We calculated the lattice parameter b and volume per atom of 9 crystals of space group Ibam with PET-OMAD-S, using UPET, and collected the results in this table. No calculation is needed for the mean atomic mass, since the formula fixes it.

```
crystal	b (Å)	volume per atom (Å³)	mean atomic mass (u)
K2PbAs2	13.3710	34.787	87.0
K2TiAs2	13.3029	30.685	55.2
K2GeAs2	13.2782	30.269	60.1
K2NaGaP2	14.4051	25.012	38.8
Li3AuS2	11.1673	16.621	47.0
ZnSiO3	10.8429	13.909	28.3
LiAg3O2	9.8031	13.626	60.4
Mg7GeN6	10.3840	11.796	23.3
Mg7SiN6	10.2223	11.363	20.2
```

At 14.4051 Å, the lattice parameter b of K2NaGaP2 is the largest lattice parameter b here. The smallest lattice parameter b is that of LiAg3O2, at 9.8031 Å. On the whole, a larger volume per atom goes along with a larger lattice parameter b in this table.

Not every pair fits. The volume per atom of K2TiAs2 is larger than that of K2NaGaP2 (30.685 Å³ against 25.012 Å³), and still the lattice parameter b of K2TiAs2 is smaller (13.3029 Å against 14.4051 Å). The 4 crystals that contain potassium have a mean lattice parameter b of 13.5893 Å, the others one of 10.4839 Å.